For 10 crystals that contain phosphorus, the formation energy, band gap, volume per atom and minimum optical phonon frequency listed here were calculated with PBE, using VASP.

| crystal | formation energy (eV/atom) | band gap (eV) | volume per atom (Å³) | min. optical phonon at Γ (cm⁻¹) |
|---|---|---|---|---|
| B3SbP2 (P3m1) | 0.00 | 0.259 | 13.89 | 124 |
| CdP2 (Pna2_1) | −0.15 | 1.421 | 23.94 | 56 |
| GaPO4 (P3_121) | −2.12 | 4.406 | 13.59 | 53 |
| In4SbP2N (P-4m2) | 0.03 | 0.000 | 25.52 | 37 |
| Na2AuP (Cmcm) | −0.49 | 0.332 | 22.14 | 30 |
| BeAl2P2S (P-6m2) | −0.31 | 0.456 | 18.88 | −67 |
| Na2InAuP2 (P-4m2) | −0.24 | 0.000 | 21.64 | −91 |
| ZrPtP2 (P4/nmm) | −0.77 | 0.000 | 16.26 | −93 |
| ScCuP2 (P4/nmm) | −0.81 | 0.000 | 15.13 | −128 |
| Cu2PbPN (P4/mmm) | 0.51 | 0.000 | 16.41 | −162 |

Broadly, the minimum optical phonon frequency and the band gap move in the same direction: the higher the one, the larger the other, with some exceptions. Against this tendency, B3SbP2 has a higher minimum optical phonon frequency than GaPO4 (124 cm⁻¹ against 53 cm⁻¹) but a smaller band gap (0.259 eV against 4.406 eV). In the comparison of In4SbP2N with BeAl2P2S, the tendency is also broken. Here In4SbP2N shows the higher minimum optical phonon frequency, 37 cm⁻¹ as opposed to −67 cm⁻¹, but a band gap of 0.000 eV that is smaller than the 0.456 eV of BeAl2P2S.

As a rule, PBE gives band gaps that are smaller than measured ones. A negative phonon frequency in the table should be read as an imaginary one. It follows that a structure showing such a frequency is not stable in its present form.